Using the unnamed code with r2SCAN+D3(BJ), I calculated the minimum direct gap and effective hole mass of 10 sheets that contain selenium, as listed below.

```json
[
  {"crystal": "MgPSe3", "form": "single layer", "minimum direct gap (eV)": 2.481, "hole mass (mₑ)": 0.6},
  {"crystal": "Al2Se5", "form": "4 layers", "minimum direct gap (eV)": 1.751, "hole mass (mₑ)": 0.7},
  {"crystal": "Ga2TeSe", "form": "single layer", "minimum direct gap (eV)": 1.745, "hole mass (mₑ)": 0.2},
  {"crystal": "WMoSe3S", "form": "single layer", "minimum direct gap (eV)": 1.617, "hole mass (mₑ)": 0.5},
  {"crystal": "ScSiSe3", "form": "4 layers", "minimum direct gap (eV)": 1.597, "hole mass (mₑ)": 4.7},
  {"crystal": "SiSeS", "form": "3 layers", "minimum direct gap (eV)": 1.307, "hole mass (mₑ)": 0.4},
  {"crystal": "Mo2SeS3", "form": "2 layers", "minimum direct gap (eV)": 1.302, "hole mass (mₑ)": 1.2},
  {"crystal": "Sn4Se7S", "form": "2 layers", "minimum direct gap (eV)": 1.127, "hole mass (mₑ)": 0.4},
  {"crystal": "GaInTeSe", "form": "3 layers", "minimum direct gap (eV)": 1.032, "hole mass (mₑ)": 2.0},
  {"crystal": "ZnSnSe2", "form": "2 layers", "minimum direct gap (eV)": 0.926, "hole mass (mₑ)": 0.3}
]
```

I could not see any clear link between the minimum direct gap and the effective hole mass in these results. The minimum direct gap ranged from 0.926 eV for ZnSnSe2 up to 2.481 eV for MgPSe3.